The density and mean nearest-neighbour distance of 12 crystals that contain selenium were calculated with VASP at the r2SCAN+rVV10 level and are collected in the table. The mean atomic mass follows from the formula alone and needs no calculation.

| crystal | density (g/cm³) | mean atomic mass (u) | mean nearest-neighbour distance (Å) |
|---|---|---|---|
| Hf2Te3Se (P3m1) | 7.64 | 136 | 2.8279 |
| V4Te7Se (P3m1) | 6.37 | 98 | 2.6772 |
| GeSn3Se4 (Pm-3m) | 6.05 | 93 | 2.9457 |
| Sn2SeS (Pmc2_1) | 5.57 | 87 | 2.6634 |
| InGeBi3Se7 (P3m1) | 6.97 | 114 | 2.8177 |
| Mg3CdSe4 (P-43m) | 3.92 | 63 | 2.5741 |
| WMoTe3Se (P2_1/m) | 8.32 | 124 | 2.6298 |
| SeO2 (P2_12_12_1) | 4.35 | 37 | 1.6873 |
| Na2Se2S (Cmc2_1) | 3.38 | 47 | 2.5170 |
| GaInTeSe (P-3m1) | 5.43 | 98 | 2.6250 |
| Sn2SeS3 (Cm) | 4.78 | 69 | 2.5925 |
| Zn2SeS (Amm2) | 5.06 | 60 | 2.4626 |

The mean nearest-neighbour distance ranges from 1.6873 Å for SeO2 to 2.9457 Å for GeSn3Se4. On the whole, the mean nearest-neighbour distance is larger where the mean atomic mass is higher. Compare WMoTe3Se and GeSn3Se4: 124 u against 93 u for the mean atomic mass, but 2.6298 Å against 2.9457 Å for the mean nearest-neighbour distance, so the mean nearest-neighbour distance of WMoTe3Se is smaller despite its higher mean atomic mass. Likewise, GaInTeSe has a higher mean atomic mass than Sn2SeS (98 u and 87 u respectively), although the mean nearest-neighbour distance of GaInTeSe, 2.6250 Å, is smaller than that of Sn2SeS, 2.6634 Å.